### Table of surface energy, work function, mean nearest-neighbour distance and density of states near the Fermi level for films with (101) faces

For each of 17 films with (101) faces, the table gives surface energy, work function, mean nearest-neighbour distance and density of states near the Fermi level. The values come from calculations with PBEsol, carried out in Quantum ESPRESSO.

```
crystal        crystal structure    film  surface energy (J/m²)  work function (eV)  mean nearest-neighbour distance (Å)  DOS within 0.2 eV of the Fermi level (states/eV per atom)
CoNiSi4(101)              P4/mmm   9.2 Å                    1.5               5.073                               2.2876                                                      0.225
Hg(101)                   I4/mmm  12.5 Å                    0.3               4.540                               3.1547                                                      0.235
Na2Au(101)                I4/mcm   6.6 Å                    0.4               2.735                               2.8828                                                      0.294
Cd(101)                   I4/mmm  13.9 Å                    0.7               4.309                               2.9762                                                      0.397
TlCu2Se2(101)             I4/mmm  11.0 Å                    0.4               5.210                               2.5423                                                      0.436
ZrHfN2(101)             I4_1/amd   8.1 Å                    2.4               2.675                               2.1330                                                      0.500
HfWO4(101)                P4/mmm  11.5 Å                    1.0               3.807                               2.0625                                                      0.568
SrCo2P2(101)              I4/mmm  10.6 Å                    1.3               4.449                               2.3278                                                      0.622
Ni2B(101)                 I4/mcm   6.4 Å                    2.7               4.984                               2.0188                                                      0.646
BaCr2As2(101)             I4/mmm   7.6 Å                    1.1               4.086                               2.5726                                                      0.675
PdPb2(101)                I4/mcm   6.7 Å                    0.7               4.017                               2.7917                                                      0.762
RbFe2As2(101)             I4/mmm   7.2 Å                    1.0               3.783                               2.5231                                                      0.806
RhPb2(101)                I4/mcm   4.4 Å                    0.8               4.173                               2.7362                                                      0.827
LaMn2Si2(101)             I4/mmm   3.7 Å                    2.0               4.737                               2.4724                                                      0.850
KNi2Se2(101)              I4/mmm   7.4 Å                    0.4               3.893                               2.4842                                                      0.983
BaRh2As2(101)             I4/mmm   3.8 Å                    1.1               4.373                               2.5438                                                      1.180
Zr2Rh(101)                I4/mcm   4.2 Å                    1.9               3.717                               2.5423                                                      1.242
```

ZrHfN2(101) has the smallest work function in the table, at 2.675 eV. The largest work function, 5.210 eV, is found for TlCu2Se2(101). In this set, the density of states near the Fermi level shows no clear dependence on the work function. CoNiSi4(101) and Ni2B(101) have nearly the same work function (5.073 eV and 4.984 eV), but their density of states near the Fermi level differs clearly: 0.225 states/eV per atom and 0.646 states/eV per atom.